## Crystals of two elements and their calculated transverse speed of sound, bulk modulus and volume per atom

The following table reports calculated values of the transverse speed of sound, bulk modulus and volume per atom for 11 crystals of two elements, obtained at the r2SCAN level in the unnamed code.

| crystal | structure | transverse speed of sound (km/s) | bulk modulus (GPa) | volume per atom (Å³) |
|---|---|---|---|---|
| CdTe | P3_221 | 1.696 | 45.2 | 31.4 |
| BaTe | rock salt | 1.898 | 30.7 | 44.0 |
| RbF | rock salt | 1.909 | 30.2 | 22.4 |
| ZnTe | zinc blende | 2.121 | 49.8 | 28.6 |
| NbN | wurtzite | 2.791 | 238.9 | 13.1 |
| Ti5Se4 | I4/m | 2.824 | 90.1 | 18.2 |
| ScCu | CsCl type | 2.872 | 96.3 | 16.9 |
| SiGe7 | Pmn2_1 | 3.404 | 75.0 | 22.4 |
| OsAs2 | Pnnm | 3.485 | 180.7 | 17.1 |
| FeS2 | Pnnm | 5.259 | 155.1 | 13.5 |
| TiB | I4_1/amd | 6.617 | 216.6 | 10.6 |

In most of these crystals a higher bulk modulus is matched by a smaller volume per atom, although this holds as a tendency rather than a rule. One pair that goes against it is CdTe and RbF. Although CdTe has the higher bulk modulus, 45.2 GPa compared with 30.2 GPa, its volume per atom of 31.4 Å³ is larger than the 22.4 Å³ of RbF.

With almost matching bulk moduli of 30.7 GPa and 30.2 GPa, BaTe and RbF nonetheless differ distinctly in volume per atom (44.0 Å³ versus 22.4 Å³). Averaged over the 3 crystals that contain tellurium, the bulk modulus is 41.9 GPa, while the other crystals average 135.4 GPa. The highest bulk modulus in the set belongs to NbN (238.9 GPa), and the lowest to RbF (30.2 GPa).